This page collects calculated density of states near the Fermi level, density and volume per atom for 13 crystals that contain magnesium. The calculations were carried out in VASP at the r2SCAN level.

```
crystal             DOS within 0.2 eV of the Fermi level (states/eV per atom)  density (g/cm³)  volume per atom (Å³)
MgZn2CdO4 (P4mm)                                                         0.06             5.10                13.504
MgGaAu (P-62m)                                                           0.27             9.14                17.632
MgSiSb2 (R3m)                                                            0.27             3.98                30.863
MgAg3 (Cu3Au type)                                                       0.28             8.27                17.470
MgHg2Se2S (P3m1)                                                         0.35             7.77                21.915
MgCd3 (Cu3Au type)                                                       0.35             7.12                21.070
Mg3Sb (Cu3Au type)                                                       0.38             3.62                22.347
La2MgBiO6 (R-3)                                                          0.43             7.14                14.113
MgGeSb2 (R-3m)                                                           0.54             5.67                24.931
MgZr (WC type)                                                           0.60             4.32                22.203
Y2Mg3Ag5 (Amm2)                                                          0.62             5.94                22.086
YMgPt (P-62m)                                                            0.71             8.05                21.208
MgCu4S5 (I-4)                                                            0.72             3.99                18.262
```

The density of states near the Fermi level of MgCu4S5, 0.72 states/eV per atom, is the highest value in the table. At the other end, 0.06 states/eV per atom is obtained for MgZn2CdO4. Between density of states near the Fermi level and volume per atom, no clear connection can be made out for these crystals.